The following table holds calculated values. It gives the transverse speed of sound, electronic permittivity, effective electron mass and minimum direct gap for 7 crystals that contain strontium. The calculations used LDA in VASP 6.6.1.

```
crystal           structure  transverse speed of sound (km/s)  electronic relative permittivity  electron mass (mₑ)  minimum direct gap (eV)
Sr2ZrPbO6            P4/mmm                              3.46                             4.802                0.32                    2.407
SrHf2PbO6             Fm-3m                              3.35                             5.575                0.36                    3.237
SrZr2PbO6             Fm-3m                              3.66                             5.783                0.36                    3.115
SrCaS2                 R-3m                              3.46                             5.217                0.38                    2.686
SrTiO3     cubic perovskite                              4.86                             6.391                0.52                    2.136
SrTi2PbO6             Fm-3m                              4.06                             7.495                0.57                    1.911
Sr2HfTiO6              P4mm                              3.85                             5.012                0.60                    2.622
```

No crystal in the table has a transverse speed of sound above that of SrTiO3, which is 4.86 km/s. None has a transverse speed of sound below that of SrHf2PbO6, which is 3.35 km/s. In most cases, the crystal with the higher transverse speed of sound has the smaller minimum direct gap. SrZr2PbO6 and Sr2ZrPbO6 form an exception. SrZr2PbO6 has the higher transverse speed of sound of the two, with 3.66 km/s against 3.46 km/s. Its minimum direct gap, however, is larger, with 3.115 eV against 2.407 eV.